Crystals of space group R-3: band gap, lattice parameter c and mean nearest-neighbour distance

Values of band gap, lattice parameter c and mean nearest-neighbour distance for 6 crystals of space group R-3 are given below. They were computed with VASP using optB88-vdW.

\begin{tabular}{lrrr}
\hline
crystal & band gap (eV) & c (Å) & mean nearest-neighbour distance (Å) \\
\hline
CoNiS3 & 0.000 & 15.2624 & 2.25 \\
CoNiO3 & 0.000 & 13.1288 & 1.89 \\
CoNiSe3 & 0.000 & 15.9682 & 2.37 \\
Ba2ScBiO6 & 1.641 & 14.5726 & 2.25 \\
Sr2ScBiO6 & 1.933 & 14.1487 & 2.19 \\
Ca2ScBiO6 & 2.094 & 14.1566 & 2.15 \\
\hline
\end{tabular}

In most cases, the larger the lattice parameter c, the larger the mean nearest-neighbour distance. One exception: lattice parameter c is 14.1566 Å for Ca2ScBiO6 and 14.1487 Å for Sr2ScBiO6, while mean nearest-neighbour distance is 2.15 Å for Ca2ScBiO6 and 2.19 Å for Sr2ScBiO6, so the mean nearest-neighbour distance of Ca2ScBiO6 is smaller despite its larger lattice parameter c. Of all entries, CoNiSe3 has the largest mean nearest-neighbour distance, at 2.37 Å, and CoNiO3 the smallest, at 1.89 Å.

Calculations like these do not establish that every listed crystal can be made. Some are known only on paper.